For each of 19 films that contain bromine, the table gives the electron affinity, band gap and mean nearest-neighbour distance as calculated with PBEsol in the unnamed code.

```
crystal,crystal structure,film,electron affinity (eV),band gap (eV),mean nearest-neighbour distance (Å)
Na3LiAgBr2Cl3(100),Imm2,6.0 Å,3.57,1.356,2.6623
RbPb2AsBr2(11-20),P-6m2,4.3 Å,3.03,1.354,2.9445
AlAuAsBr(010),Cc,9.1 Å,3.56,1.744,2.4221
RbBrO3(11-20),R3m,12.3 Å,2.57,4.038,1.9210
Zn6As3BrCl2(10-10),P31m,12.3 Å,4.24,0.643,2.3586
Cs3RbI2Br2(10-10),R-3m,6.0 Å,1.73,3.108,3.4593
Li3Ag2Br5(001),–,"14 Å, Ag at the surface",3.92,1.003,2.7043
Cs2TiBr3Cl3(11-20),R3m,11.1 Å,4.79,1.688,2.6596
PbSbS2Br(100),C2/m,6.8 Å,4.76,0.327,2.6265
CdSbS2Br(010),C2/m,5.9 Å,4.76,0.993,2.5490
K2SBr2O5(11-20),–,"12 Å, S at the surface",3.30,3.131,1.9455
Cs2PtBr6(110),Fm-3m,3.8 Å,4.37,1.884,2.7113
Ca2BrCl3(11-20),P-6m2,7.1 Å,2.12,4.221,2.6356
CsVBr3(11-20),P6_3/mmc,7.5 Å,2.70,0.311,2.7718
KBrO3(11-20),R3m,11.8 Å,2.52,4.014,1.8864
Rb2SiI5Br(100),I4mm,7.9 Å,5.00,0.693,2.8138
LiCuBrCl(11-20),P3m1,15.5 Å,3.20,1.853,2.3117
CsCaBr3(10-10),P6_3/mmc,20.0 Å,1.91,4.190,3.0290
AgBr(11-20),wurtzite,4.4 Å,3.76,2.113,2.5707
```

The mean nearest-neighbour distance does not follow the band gap in any clear way here.